For 15 films with (010) faces, minimum direct gap and ionisation energy were calculated with optB88-vdW in CP2K 2026.2 and are tabulated below. These calculations use structures relaxed with PBEsol.

<table>
<tr><th>crystal</th><th>crystal structure</th><th>film</th><th>minimum direct gap (eV)</th><th>ionisation energy (eV)</th></tr>
<tr><td>Y2Sc3N5(010)</td><td>Immm</td><td>9.3 Å</td><td>0.2</td><td>3.6</td></tr>
<tr><td>TiPdSi2(010)</td><td>Pmc2_1</td><td>4.8 Å</td><td>0.2</td><td>4.8</td></tr>
<tr><td>Ge2Sb2Te5(010)</td><td>Cm</td><td>12.0 Å</td><td>0.4</td><td>4.5</td></tr>
<tr><td>YSc3InN5(010)</td><td>Imm2</td><td>9.2 Å</td><td>0.8</td><td>4.1</td></tr>
<tr><td>Y4InN5(010)</td><td>Immm</td><td>9.7 Å</td><td>0.9</td><td>3.8</td></tr>
<tr><td>Sc2AlIn2N5(010)</td><td>Imm2</td><td>9.1 Å</td><td>1.2</td><td>4.5</td></tr>
<tr><td>ZnCd2Te3(010)</td><td>Imm2</td><td>13.5 Å</td><td>1.4</td><td>5.2</td></tr>
<tr><td>Ga2Se3(010)</td><td>Cc</td><td>5.8 Å</td><td>1.5</td><td>5.7</td></tr>
<tr><td>MgZn3O4(010)</td><td>Cm</td><td>8.1 Å</td><td>1.7</td><td>6.2</td></tr>
<tr><td>AlBN2(010)</td><td>Cm</td><td>8.2 Å</td><td>2.1</td><td>5.0</td></tr>
<tr><td>Al2O3(010)</td><td>Pbcn</td><td>9.6 Å</td><td>2.6</td><td>6.7</td></tr>
<tr><td>BaH2(010)</td><td>Pnma</td><td>4.1 Å</td><td>2.8</td><td>4.4</td></tr>
<tr><td>LiGaS2(010)</td><td>Pna2_1</td><td>7.9 Å</td><td>2.8</td><td>6.6</td></tr>
<tr><td>HfTiO4(010)</td><td>Pc</td><td>10.5 Å</td><td>3.3</td><td>8.2</td></tr>
<tr><td>K4C4S3N4O(010)</td><td>–</td><td>13 Å, O at the surface</td><td>4.2</td><td>5.9</td></tr>
</table>

Where the minimum direct gap is larger, the ionisation energy is usually higher too. An exception: BaH2(010) has the larger minimum direct gap (2.8 eV against 1.4 eV for ZnCd2Te3(010)) but a lower ionisation energy (4.4 eV against 5.2 eV). The 4 crystals that contain oxygen have a mean minimum direct gap of 3.0 eV, the others one of 1.3 eV.